# Calculated ionisation energy, electron affinity and band gap for films with (010) faces

The numbers below are calculated, not measured: ionisation energy, electron affinity and band gap for 12 films with (010) faces, obtained with revTPSS in VASP. Before these calculations, the structures had been relaxed with a different method, PBEsol.

```
crystal,crystal structure,film,ionisation energy (eV),electron affinity (eV),band gap (eV)
YTaO4(010),P2_1/c,7.4 Å,7.4,3.80,3.63
HfSiO4(010),Cmmm,13.0 Å,7.3,5.65,1.60
TaAlO4(010),C2/c,15.0 Å,7.0,3.84,3.15
Mg2SnO4(010),Pbam,14.7 Å,6.7,3.54,3.17
KCSN(010),Pbcm,13.1 Å,6.0,1.64,4.34
CsPbBr3(010),Pnma,9.1 Å,5.9,2.50,3.43
Si2GeN4(010),P2_1/m,4.5 Å,5.9,5.07,0.85
AlIn2N3(010),Imm2,5.1 Å,4.6,4.31,0.31
In3Sb2P(010),Imm2,20.1 Å,4.6,4.25,0.32
Ga3SbAs2(010),Imm2,18.5 Å,4.5,4.01,0.52
Pb5SeS4(010),Immm,11.9 Å,4.4,3.22,1.16
Y2Sc2InN5(010),Immm,7.0 Å,3.6,2.87,0.71
```

As a rough rule, crystals with a larger band gap here also tend to have a higher ionisation energy, though not in every case. For KCSN(010) and HfSiO4(010), the band gap is 4.34 eV and 1.60 eV, and the ionisation energy is 6.0 eV and 7.3 eV. Here the crystal with the larger band gap has the lower ionisation energy, against the tendency.